For 16 crystals of space group P1, the table gives the band gap, density and mean nearest-neighbour distance. These values come from calculations with rVV10, carried out in the unnamed code. Unlike the other columns, the mean atomic mass needs no calculation beyond the chemical formula.

\begin{tabular}{lrrrr}
\hline
crystal & band gap (eV) & mean atomic mass (u) & density (g/cm³) & mean nearest-neighbour distance (Å) \\
\hline
TaMo4Se10 & 0.00 & 90.3 & 6.993 & 2.57 \\
ZnHg2S3 & 0.95 & 93.8 & 6.763 & 2.38 \\
SnTeSe & 0.00 & 108.4 & 6.093 & 2.90 \\
In2TeSe & 0.36 & 109.1 & 5.847 & 2.81 \\
Zn2HgS3 & 0.71 & 71.3 & 5.759 & 2.37 \\
Ge2SnPbF8 & 3.71 & 51.9 & 5.370 & 2.05 \\
AlIn3Se4 & 0.94 & 85.9 & 5.203 & 2.60 \\
Ti3Te4S2 & 0.00 & 79.8 & 5.138 & 2.60 \\
Zn5HgS6 & 0.86 & 60.0 & 5.117 & 2.38 \\
Si4Sn4Te9S3 & 0.87 & 91.6 & 4.760 & 2.49 \\
SbTeS2 & 0.16 & 78.4 & 4.589 & 2.52 \\
ZrSeS & 0.50 & 67.4 & 4.535 & 2.63 \\
Al3InSe4 & 1.33 & 64.0 & 3.952 & 2.50 \\
AsTeS2 & 0.52 & 66.7 & 3.884 & 2.36 \\
PTeS2 & 0.80 & 55.7 & 3.173 & 2.24 \\
H17C20N2ClO4 & 3.14 & 8.7 & 1.503 & 1.17 \\
\hline
\end{tabular}

The series PTeS2 0.80 eV, AsTeS2 0.52 eV, SbTeS2 0.16 eV replaces one element by the next one down its group, and the band gap drops at every step. On the whole, crystals with a larger band gap have a smaller mean nearest-neighbour distance, though there are exceptions. One exception is AlIn3Se4 compared with AsTeS2. Although the band gap of AlIn3Se4 is larger, at 0.94 eV against 0.52 eV, its mean nearest-neighbour distance of 2.60 Å is larger than the 2.36 Å of AsTeS2.